Computed Young's modulus, maximum zone-centre phonon frequency without LO shift and mean nearest-neighbour distance of selected crystals of space group C2/m that contain oxygen

Below are the Young's modulus, maximum zone-centre phonon frequency without LO shift and mean nearest-neighbour distance of 9 crystals of space group C2/m that contain oxygen. They were calculated, not measured. The method was SevenNet-0, and the program was SevenNet 0.13.0. The mean atomic mass depends only on the formula. It is not an output of the calculations.

| crystal | mean atomic mass (u) | Young's modulus (GPa) | max. phonon at Γ, no LO shift (cm⁻¹) | mean nearest-neighbour distance (Å) |
|---|---|---|---|---|
| Li3Co2AgO6 | 28.5 | 76.5 | 483.42 | 1.9418 |
| MgZn2SnO4 | 42.2 | 79.3 | 459.38 | 2.1374 |
| NaSc2AuO4 | 46.7 | 82.3 | 684.68 | 2.0777 |
| Sr4IrSbO8 | 56.6 | 107.6 | 577.76 | 2.1466 |
| Zr6Al2CO | 62.9 | 120.7 | 551.70 | 2.4041 |
| Na2VNiO4 | 27.5 | 132.1 | 575.58 | 2.0749 |
| ZnSiO3 | 28.3 | 137.6 | 892.79 | 1.7758 |
| Ca2HfRuO6 | 45.6 | 165.4 | 737.67 | 2.0882 |
| Hf2NbGeO8 | 54.2 | 229.5 | 615.78 | 2.1610 |

In most pairs of crystals, the one with the higher maximum zone-centre phonon frequency without LO shift also has the higher Young's modulus. An exception appears with NaSc2AuO4 and Na2VNiO4. With 684.68 cm⁻¹, NaSc2AuO4 has the higher maximum zone-centre phonon frequency without LO shift, while Na2VNiO4 has 575.58 cm⁻¹. The Young's modulus of NaSc2AuO4, 82.3 GPa, is lower than the 132.1 GPa of Na2VNiO4. A further exception involves ZnSiO3 and Hf2NbGeO8. The maximum zone-centre phonon frequency without LO shift is 892.79 cm⁻¹ for ZnSiO3 and 615.78 cm⁻¹ for Hf2NbGeO8. So ZnSiO3 has the higher maximum zone-centre phonon frequency without LO shift. Its Young's modulus of 137.6 GPa is nevertheless lower than the 229.5 GPa of Hf2NbGeO8.